Computed ionisation energy, minimum direct gap and electron affinity across films with (001) faces

Here are ionisation energy, minimum direct gap and electron affinity for 8 films with (001) faces. Every value was calculated with RPBE, using VASP. Structures came from an earlier relaxation with PBEsol.

```
crystal         crystal structure                     film  ionisation energy (eV)  minimum direct gap (eV)  electron affinity (eV)
BaSiN2(001)                  Cmce                   11.3 Å                   3.107                    2.027                    1.19
ScAlN2(001)              I4_1/amd                    8.4 Å                   3.623                    1.365                    2.26
BaSeS3(001)                P2_1/m                    6.8 Å                   4.879                    1.450                    3.48
Sc2TaNbO8(001)               Immm                    3.4 Å                   6.238                    2.310                    4.10
TiO2(001)                       –   12 Å, O at the surface                   6.000                    1.823                    4.57
TiGe2O6(001)                   C2                    5.8 Å                   7.104                    2.456                    4.65
Ti5Se2O8(001)                   –  12 Å, Se at the surface                   6.064                    0.496                    5.57
SnO2(001)                    Pa-3                    5.1 Å                   7.146                    1.230                    5.95
```

There is a tendency for ionisation energy and electron affinity to rise together: where the ionisation energy is higher, the electron affinity is usually larger too. Against the tendency, Sc2TaNbO8(001) and TiO2(001) stand the other way round in electron affinity: Sc2TaNbO8(001) has the higher ionisation energy (6.238 eV vs. 6.000 eV), but an electron affinity of 4.10 eV, which is smaller than 4.57 eV. Mean ionisation energy: 6.510 eV for the 5 crystals that contain oxygen, 3.870 eV for all the others.